Band gaps of crystals that contain gallium

The band gaps given here for 9 crystals that contain gallium are calculated values, obtained with HSE06@PBE in GPAW. Relaxation of the crystal structures had been carried out with PBEsol before these calculations. The mean atomic mass is not a result of the calculations but follows from the chemical formula.

```
crystal             band gap (eV)  mean atomic mass (u)
Mg2Al3GaO8 (R-3m)            6.25                 23.38
Al2GaInN4 (P1)               2.85                 36.82
YAl2GaO6 (Cm)                5.03                 30.86
Ga3InAs4 (Pmm2)              0.86                 77.96
AlGa2BAs4 (Pm)               0.89                 59.62
Al2Ga9InN12 (P31m)           3.29                 40.18
Y2GaBN4 (P3m1)               1.66                 39.30
GaAuO3 (Cc)                  2.68                 62.94
YGa2BN4 (Pm)                 2.56                 36.90
```

In most cases, the mean atomic mass is lower where the band gap is larger. An exception is formed by Al2Ga9InN12 and YGa2BN4: Al2Ga9InN12 has the larger band gap (3.29 eV against 2.56 eV), yet its mean atomic mass is higher (40.18 u against 36.90 u).